# Tantalum vacancies: outward shift of the neighbours, defect formation energy and maximum shift of a host atom

Take 19 tantalum vacancies. Their outward shift of the neighbours, defect formation energy and maximum shift of a host atom were worked out with PET-OMat-S in UPET 0.3.1, and that is what the table shows.

```
crystal     crystal structure                                                               defect  mean outward shift of neighbours (Å)  defect formation energy (eV)  max. shift of a host atom (Å)
HfTa4C5                  Immm                           Ta vacancy (site 1 of 2), cell of 29 atoms                                 0.032                           4.1                           0.07
Ta2Nb2AsP3                 Cm                           Ta vacancy (next to 6 P), cell of 23 atoms                                -0.025                           3.4                           0.05
TaN                     P-62m                           Ta vacancy (6-fold site), cell of 35 atoms                                 0.068                           3.0                           0.11
TaNbCN                   Amm2                           Ta vacancy (site 1 of 3), cell of 23 atoms                                 0.030                           2.6                           0.33
TaNiSi           half-Heusler                                         Ta vacancy, cell of 23 atoms                                 0.055                          -1.1                           0.09
TaNbP2                   Imm2                                         Ta vacancy, cell of 35 atoms                                -0.031                           3.6                           0.06
TaWMoN3                  P3m1                                         Ta vacancy, cell of 23 atoms                                 0.068                           0.6                           0.09
Na3TaS4                 P-43m                                         Ta vacancy, cell of 31 atoms                                -0.454                           9.3                           0.45
TiTaSi4                  F222                                         Ta vacancy, cell of 35 atoms                                -0.078                           3.5                           0.19
SrTaO3       cubic perovskite                                         Ta vacancy, cell of 39 atoms                                 0.101                          -0.1                           0.32
TaV2              cubic Laves                                         Ta vacancy, cell of 23 atoms                                 0.027                           5.2                           0.09
TaNbO5                     Pm                                         Ta vacancy, cell of 27 atoms                                 0.146                          16.8                           0.63
Ta5NbN6                    Cm                           Ta vacancy (site 3 of 4), cell of 23 atoms                                 0.114                           3.4                           0.16
TaRuN                  P4/nmm                                         Ta vacancy, cell of 23 atoms                                 0.082                           1.6                           0.23
Ta3Al5                 P4/mmm                           Ta vacancy (site 1 of 3), cell of 31 atoms                                -0.035                           1.6                           0.14
TaMoN2                  P-3m1                                         Ta vacancy, cell of 35 atoms                                 0.009                           1.8                           0.15
TaCo2                    R-3m  Ta vacancy, +1% biaxial strain in the (111) plane, cell of 23 atoms                                -0.047                           1.8                           0.30
HfTa2C3                 P-3m1                           Ta vacancy (site 2 of 3), cell of 47 atoms                                 0.037                           4.1                           0.07
Ta3NbC4                 Pm-3m                                         Ta vacancy, cell of 31 atoms                                 0.011                           3.8                           0.05
```

The Ta vacancy in TaNbO5 comes out with the highest defect formation energy in the table, 16.8 eV, while the Ta vacancy in TaNiSi has the lowest, -1.1 eV. In this table the defect formation energy and the outward shift of the neighbours don't show any clear relation to each other.

These are neutral defects, and each energy is for atoms exchanged with the pure elements.